### Computed effective hole mass, mean nearest-neighbour distance and formation energy of selected crystals that contain aluminium

For 17 crystals that contain aluminium, the effective hole mass, mean nearest-neighbour distance and formation energy were calculated with SIESTA at the LDA level and are given in the table.

| crystal | structure | hole mass (mₑ) | mean nearest-neighbour distance (Å) | formation energy (eV/atom) |
|---|---|---|---|---|
| AlB2Sb2As | P3m1 | 0.241 | 2.23 | 0.135 |
| Al2Ga2InSb5 | Cm | 0.081 | 2.66 | -0.130 |
| AlIn4P5 | R3m | 0.181 | 2.48 | -0.272 |
| AlGaIn3P5 | R3m | 0.194 | 2.42 | -0.297 |
| Al4Ga2In2Te3Se5 | Pm | 0.233 | 2.51 | -0.491 |
| Al2TeSe | P-6m2 | 0.293 | 2.54 | -0.498 |
| Al3AsP2 | Imm2 | 0.345 | 2.37 | -0.573 |
| ZnAlPS | R3m | 0.362 | 2.31 | -0.715 |
| Al2Ga4Se3S3 | Cm | 0.353 | 2.36 | -0.748 |
| ZnAlCdAgS4 | I-4 | 0.501 | 2.32 | -0.823 |
| Zn2AlAgS4 | I-42m | 0.510 | 2.30 | -0.858 |
| Al2CO | I-42d | 1.287 | 1.92 | -1.411 |
| ScAlInN3 | P3m1 | 0.689 | 2.16 | -1.420 |
| Sc2AlGaInN5 | Imm2 | 0.473 | 2.12 | -1.461 |
| GaAlN2 | Cm | 0.606 | 1.89 | -1.464 |
| Y2Sc4AlInN8 | P-1 | 0.459 | 2.20 | -2.040 |
| NbAlO4 | C2/m | 2.683 | 1.85 | -3.230 |

With 2.683 mₑ, NbAlO4 has the largest effective hole mass in the table, while Al2Ga2InSb5 has the smallest, 0.081 mₑ. There is a tendency for the formation energy to be lower in crystals whose effective hole mass is larger. The trend is broken by Al2CO and Y2Sc4AlInN8. With 1.287 mₑ, Al2CO has a larger effective hole mass than Y2Sc4AlInN8 with 0.459 mₑ, but the formation energy of Al2CO (-1.411 eV/atom) is higher than that of Y2Sc4AlInN8 (-2.040 eV/atom).